# Mean nearest-neighbour distance and density for a set of crystals of four elements

Please find below the mean nearest-neighbour distance and density of 10 crystals of four elements, which I calculated with r2SCAN+rVV10 in VASP. The mean atomic mass in the table is not a result of the calculations. It follows directly from the formula.

| crystal | structure | mean nearest-neighbour distance (Å) | mean atomic mass (u) | density (g/cm³) |
|---|---|---|---|---|
| PdP6H12O4 | C2/m | 1.4663 | 16.02 | 2.1 |
| AlBAsN | Amm2 | 1.6662 | 31.68 | 3.3 |
| AlIn2SbAs2 | Imm2 | 2.5970 | 88.04 | 5.2 |
| Ti3NbSi2Ge2 | Pmmm | 2.6044 | 54.74 | 5.8 |
| TaSi3Ge2C2 | P3m1 | 2.1245 | 54.31 | 6.1 |
| GeBiSbTe4 | Pm | 2.9566 | 130.54 | 6.8 |
| Pb4Sb2Te2S5 | R-3m | 2.9580 | 114.45 | 6.9 |
| TaWMo2Si8 | Cmm2 | 2.6096 | 65.11 | 7.9 |
| WMo3Te7Se | P3m1 | 2.6942 | 120.32 | 8.0 |
| TaNb3Sb2As2 | Cm | 2.6698 | 106.63 | 9.1 |

There is a general tendency for the mean nearest-neighbour distance to be larger where the mean atomic mass is higher. An exception can be seen in AlIn2SbAs2, whose mean atomic mass (88.04 u) is higher than that of Ti3NbSi2Ge2 (54.74 u), while its mean nearest-neighbour distance (2.5970 Å) is smaller than that of Ti3NbSi2Ge2 (2.6044 Å). The mean nearest-neighbour distance is largest for Pb4Sb2Te2S5 and smallest for PdP6H12O4, at 2.9580 Å and 1.4663 Å.